# Gap between filled and empty levels and maximum atomic spin moment for a set of point defects in crystals that contain chlorine

For 9 point defects in crystals that contain chlorine, the gap between filled and empty levels and maximum atomic spin moment were calculated with LDA, using VASP, and are given below. All crystals were taken in structures that had already been relaxed with PBEsol.

| crystal | crystal structure | defect | gap between filled and empty levels (eV) | max. spin moment of an atom (μB) |
|---|---|---|---|---|
| WPCl | – | P-on-Cl antisite, sheet, cell of 36 atoms | 0.00 | 0.0 |
| KCl | Immm | Se-doped, −1% biaxial strain in the (110) plane, cell of 32 atoms | 0.00 | 0.5 |
| Na4BrCl3 | Pm-3m | Te-doped, cell of 32 atoms | 0.00 | 0.4 |
| K2PdCl4 | P4/mmm | K vacancy, +0.75% biaxial strain in the (001) plane, cell of 27 atoms | 0.00 | 0.1 |
| TiCdCl6 | – | Nb-doped, sheet, cell of 32 atoms | 0.02 | 0.5 |
| PbClF | Pmmn | Cl vacancy, −2% biaxial strain in the (100) plane, cell of 23 atoms | 0.03 | 0.1 |
| NaCl | rock salt | Cl vacancy, cell of 31 atoms | 0.05 | 0.0 |
| ZrHfN2Cl2 | – | Hf vacancy, sheet, cell of 23 atoms | 0.09 | 0.3 |
| LiCl | Immm | Zn-doped, +1.5% biaxial strain in the (110) plane, cell of 54 atoms | 0.13 | 0.4 |

Sorting the crystals by gap between filled and empty levels did not bring the maximum atomic spin moments into any clear order.